# Table of shear modulus and lattice parameter b for crystals of space group P-1 that contain oxygen

Listed here are 10 crystals of space group P-1 that contain oxygen with their shear modulus and lattice parameter b. These are calculated values, obtained with PET-MAD-S 1.6 in UPET 0.3.1, not measurements.

| crystal | shear modulus (GPa) | b (Å) |
|---|---|---|
| LuAgAs4O12 | 27.5 | 6.507 |
| LuNb4AgO12 | 20.4 | 7.267 |
| VCdBiO6 | 39.4 | 6.939 |
| V2GaInO8 | 66.0 | 5.604 |
| LuAgSb4O12 | 49.9 | 6.815 |
| VCdAsO6 | 45.5 | 7.089 |
| HfSiGePbO8 | 108.8 | 5.515 |
| HfWSiGeO8 | 151.7 | 5.409 |
| ZrHfSiGeO8 | 132.0 | 5.484 |
| LuTa4AgO12 | 52.4 | 6.982 |

- As a rule, crystals with a larger lattice parameter b have a lower shear modulus, though the tendency is not strict.
- One exception is LuTa4AgO12. Its lattice parameter b is larger than that of LuAgAs4O12 (6.982 Å against 6.507 Å), yet its shear modulus is higher (52.4 GPa against 27.5 GPa).
- Averaged over the 3 crystals that contain germanium, the shear modulus is 130.8 GPa, compared with 43.0 GPa for the rest.